Calculated maximum shift of a host atom, density of states near the Fermi level and defect formation energy of hydrogen interstitials

In this table you will find 7 hydrogen interstitials. I computed their maximum shift of a host atom, density of states near the Fermi level and defect formation energy with PBE, running Quantum ESPRESSO.

| crystal | crystal structure | defect | max. shift of a host atom (Å) | DOS within 0.4 eV of the Fermi level (states/eV per atom) | defect formation energy (eV) |
|---|---|---|---|---|---|
| Rh | hcp | H interstitial, cell of 37 atoms | 0.0 | 1.68 | 0.30 |
| NbN | NiAs type | H interstitial, cell of 37 atoms | 0.1 | 0.18 | 1.22 |
| WMoN2 | P6_3/mmc | H interstitial, cell of 33 atoms | 0.1 | 0.40 | 1.80 |
| ZrN | rock salt | H interstitial, cell of 33 atoms | 0.1 | 0.31 | 1.41 |
| HfTiCN | R3m | H interstitial, cell of 29 atoms | 0.2 | 0.30 | 1.24 |
| LaIn3 | Cu3Au type | H interstitial, cell of 33 atoms | 0.2 | 0.47 | 0.29 |
| Ti2O3 | R-3c | H interstitial, cell of 41 atoms | 0.3 | 0.56 | 1.44 |

I can make out no clear relation between maximum shift of a host atom and defect formation energy in this table.

For the defect energies, atoms are exchanged with the pure elements, and the defects are neutral.